Calculated ionisation energy, electron affinity and surface energy for films with (11-20) faces

The table lists the ionisation energy, electron affinity and surface energy of 6 films with (11-20) faces, calculated with PBE in GPAW 26.7.0.

\begin{tabular}{lrrrrr}
\hline
crystal & crystal structure & film & ionisation energy (eV) & electron affinity (eV) & surface energy (J/m²) \\
\hline
CdHg2S3(11-20) & P3m1 & 6.3 Å & 5.7 & 4.568 & 0.27 \\
AlGaInP3(11-20) & P3m1 & 8.0 Å & 5.4 & 3.947 & 0.71 \\
InCuO2(11-20) & P3m1 & 3.5 Å & 5.0 & 4.220 & 0.44 \\
AlGaInAs3(11-20) & P3m1 & 10.4 Å & 5.0 & 4.125 & 0.53 \\
MnCdS2(11-20) & R3m & 6.1 Å & 4.7 & 4.401 & 0.43 \\
Si3Ge2SnC2(11-20) & P3m1 & 9.1 Å & 4.4 & 4.368 & 0.68 \\
\hline
\end{tabular}

For the majority of entries, a larger electron affinity is accompanied by a lower surface energy. Si3Ge2SnC2(11-20) and InCuO2(11-20) depart from this tendency. Si3Ge2SnC2(11-20) has the larger electron affinity (4.368 eV against 4.220 eV), yet its surface energy (0.68 J/m²) is higher than that of InCuO2(11-20) (0.44 J/m²). Averaged over the 3 crystals that contain indium, the electron affinity is 4.097 eV. For the remaining crystals, the mean is 4.446 eV. The smallest electron affinity in the table is that of AlGaInP3(11-20) (3.947 eV), and the largest electron affinity is that of CdHg2S3(11-20) (4.568 eV).